# Computed Young's modulus, basal-plane Drude plasma energy and elastic constant C12 for a set of crystals that contain platinum

Here we look at 16 crystals that contain platinum. Their Young's modulus, basal-plane Drude plasma energy and elastic constant C12, as listed below, are results of calculations with r2SCAN, performed in the unnamed plane-wave code.

```
crystal,Young's modulus (GPa),basal-plane Drude plasma energy (eV),C12 (GPa)
ZrPtRuSi2 (I-4m2),263.67,4.3,149.99
PtRhMo2 (P4mm),256.18,6.5,98.00
AlCuPt2 (P3m1),194.44,6.6,149.45
PtRhRu2 (I4/mmm),458.80,8.9,209.55
AlCu2Pt (P-3m1),180.63,7.4,131.07
PdPtSn2 (P-3m1),107.47,8.0,120.75
Ta2PtW (P4/mmm),236.73,5.0,172.33
PtSb (NiAs type),95.46,6.5,116.61
Cu2PtRh (I4/mmm),156.84,5.5,181.04
Al3CoNiPt (P4mm),216.15,5.1,131.34
TiPtRuSi2 (I-4m2),197.17,3.8,156.76
Cu2PtW (P4/mmm),100.57,6.2,243.95
CuPtIrRu (P3m1),272.69,7.1,178.81
AlCuPt (P3m1),154.93,6.7,125.45
PtRhRu2 (P4mm),431.80,8.8,113.65
Pt2RhIr (P3m1),261.02,7.4,211.15
```

Of the crystals in the table, PtRhRu2 (I4/mmm) has the highest basal-plane Drude plasma energy, 8.9 eV, and TiPtRuSi2 has the lowest, 3.8 eV. The Young's modulus does not follow the basal-plane Drude plasma energy in any clear way here.